Crystals of space group Cm that contain oxygen: formation energies

We look at the formation energies of 11 crystals of space group Cm that contain oxygen. The numbers are calculated, not measured. The method is SevenNet-0, and the program is SevenNet. Mean atomic mass needs no calculation of the crystal. The formula fixes it.

```
crystal,mean atomic mass (u),formation energy (eV/atom)
ScAl2GaSiO8,25.0,-2.720
Ti3GeO8,28.7,-2.705
AlGaO3,28.9,-2.458
ZnAl4CdO8,29.6,-2.400
Mg2Zn5O7,34.8,-1.805
AlInO3,38.0,-2.192
Zr2HfTiO8,44.7,-3.329
HfNb2GeO8,47.1,-2.523
Ga2Cd3GeO8,48.4,-1.418
Ga2Cd3SnO8,51.7,-1.347
In3Cu5O4,60.5,-0.521
```

- The range of the formation energy runs from −3.329 eV/atom for Zr2HfTiO8 to −0.521 eV/atom for In3Cu5O4.
- The formation energy and the mean atomic mass tend to go together. A higher formation energy mostly comes with a higher mean atomic mass.
- AlGaO3 and Zr2HfTiO8 do not fit the tendency. AlGaO3 has a higher formation energy (−2.458 eV/atom, against −3.329 eV/atom for Zr2HfTiO8). Its mean atomic mass is lower all the same (28.9 u, against 44.7 u).
- We see the same break with Mg2Zn5O7 and HfNb2GeO8. For Mg2Zn5O7, the formation energy is −1.805 eV/atom. For HfNb2GeO8, it is −2.523 eV/atom. So Mg2Zn5O7 has the higher formation energy of the two. Still, its mean atomic mass is lower: 34.8 u for Mg2Zn5O7 and 47.1 u for HfNb2GeO8.